This section collects band gaps for 9 crystals that contain aluminium. The values are results of PBE calculations carried out with ABINIT. These calculations start from structures that had previously been relaxed with PBEsol. Unlike the other columns, the mean atomic mass is taken from the formula and not from the calculations.

\begin{tabular}{lrrr}
\hline
crystal & structure & band gap (eV) & mean atomic mass (u) \\
\hline
YbYAl2O6 & P-3m1 & 0.00 & 41.19 \\
Al3Pt5 & Pbam & 0.00 & 132.04 \\
Al2Re & CdI2 type & 0.00 & 80.06 \\
TaNbAl6 & Cmmm & 0.00 & 54.47 \\
AlGa2As3 & I-4m2 & 0.90 & 65.20 \\
GaAlAs2 & Cm & 1.09 & 61.64 \\
Sc2AlIn2N5 & Imm2 & 1.53 & 41.66 \\
Al2O3 & R3m & 4.23 & 20.39 \\
YAl3O6 & R-3 & 5.13 & 26.58 \\
\hline
\end{tabular}

When the crystals are compared pairwise, the one with the larger band gap mostly has the lower mean atomic mass. Not every pair follows the rule. For GaAlAs2 the band gap is 1.09 eV and for YbYAl2O6 it is 0.00 eV, yet the mean atomic mass of GaAlAs2 (61.64 u) is higher than that of YbYAl2O6 (41.19 u). If the table is split into the 3 crystals that contain oxygen and the remainder, the mean band gap is 3.12 eV in the first group and 0.59 eV in the second.